This table gives the density and mean nearest-neighbour distance of 13 crystals of space group Pm as calculated with PET-MAD-S 1.6 in UPET 0.3.1. No calculation enters the mean atomic mass, which follows from the composition given by each formula.

| crystal | density (g/cm³) | mean nearest-neighbour distance (Å) | mean atomic mass (u) |
|---|---|---|---|
| GaIn2BN4 | 6.331 | 1.8015 | 46 |
| GaIn7As8 | 5.520 | 2.5930 | 92 |
| Zr3HfSi4 | 6.694 | 2.5792 | 71 |
| Pt3IrSi2Ge2 | 12.982 | 2.4429 | 122 |
| GaIn3AsN3 | 6.495 | 2.1465 | 66 |
| HfSi2N4 | 5.741 | 1.7849 | 42 |
| GaIn3Ag3Sb | 7.841 | 2.8071 | 107 |
| TiMo3Ge8 | 8.039 | 2.5954 | 76 |
| Ga4In6SbAs3P6 | 4.950 | 2.4985 | 75 |
| Cs2SnPbBr3Cl3 | 4.194 | 3.0088 | 94 |
| ZnAl2SnN4 | 5.127 | 1.9208 | 37 |
| Sc2GaN3 | 4.165 | 2.0179 | 34 |
| Pt4SiGe3 | 13.210 | 2.4734 | 128 |

In most pairs of crystals, the one with the larger mean nearest-neighbour distance also has the higher mean atomic mass. TiMo3Ge8 and Pt3IrSi2Ge2 go against this tendency: TiMo3Ge8 has the larger mean nearest-neighbour distance (2.5954 Å against 2.4429 Å), yet its mean atomic mass is lower, 76 u against 122 u.